Crystals that contain aluminium: calculated shear modulus, elastic constant C11 and maximum zone-centre phonon frequency without LO shift

This memo covers 7 crystals that contain aluminium. Their shear modulus, elastic constant C11 and maximum zone-centre phonon frequency without LO shift come from PET-OMat-S calculations run in UPET and are given in the table that follows.

```
crystal            shear modulus (GPa)  C11 (GPa)  max. phonon at Γ, no LO shift (cm⁻¹)
Mn2Al (I4/mmm)                   130.2      369.6                                 387.8
Al3Co2Ir (P4/mmm)                109.3      297.0                                 413.3
Al6AsP2N3 (P31m)                  57.5      173.2                                 638.8
AlCoCu2 (P4mm)                    45.2      164.2                                 324.8
Al3In2SbAs4 (R3m)                 29.6       97.6                                 358.6
Al2InSbAs2 (P3m1)                 29.6       97.1                                 349.3
AlAuTe2 (P3m1)                     9.5       59.0                                 302.3
```

Sorting by elastic constant C11 and by maximum zone-centre phonon frequency without LO shift gives broadly similar orders, since crystals with a higher elastic constant C11 tend to have a higher maximum zone-centre phonon frequency without LO shift. When Mn2Al and Al6AsP2N3 are compared, the tendency is reversed: Mn2Al has the higher elastic constant C11, 369.6 GPa against 173.2 GPa, yet its maximum zone-centre phonon frequency without LO shift is lower, 387.8 cm⁻¹ against 638.8 cm⁻¹. The maximum zone-centre phonon frequency without LO shift spans a range from 302.3 cm⁻¹ for AlAuTe2 up to 638.8 cm⁻¹ for Al6AsP2N3.